Values of bulk modulus and density for 10 crystals of space group Cm that contain carbon follow. They were calculated with GFN1-xTB in tblite 0.8.0. Unlike the other columns, the mean atomic mass is taken from the formula.

| crystal | bulk modulus (GPa) | density (g/cm³) | mean atomic mass (u) |
|---|---|---|---|
| Si5Ge4PbC2 | 89.0 | 4.673 | 55 |
| Si3PbC4 | 175.3 | 5.618 | 42 |
| Ti3VC2N2 | 248.1 | 5.720 | 31 |
| Si6GeSnC8 | 194.9 | 4.077 | 28 |
| HfSi4C5 | 175.9 | 4.787 | 35 |
| Si6Ge4SnC | 84.6 | 3.877 | 49 |
| Ti5WC3 | 208.6 | 6.913 | 51 |
| Si4Ge5Sn2C | 77.6 | 4.626 | 60 |
| NbSi3Ge2C2 | 94.1 | 4.684 | 43 |
| Si5Ge4SnC2 | 92.2 | 4.187 | 48 |

Crystals with a higher bulk modulus mostly have a lower mean atomic mass. The trend does not hold for Ti5WC3 and Si3PbC4. Ti5WC3 has the higher bulk modulus, 208.6 GPa against 175.3 GPa, but its mean atomic mass is higher, 51 u against 42 u. The bulk modulus is highest for Ti3VC2N2 (248.1 GPa) and lowest for Si4Ge5Sn2C (77.6 GPa).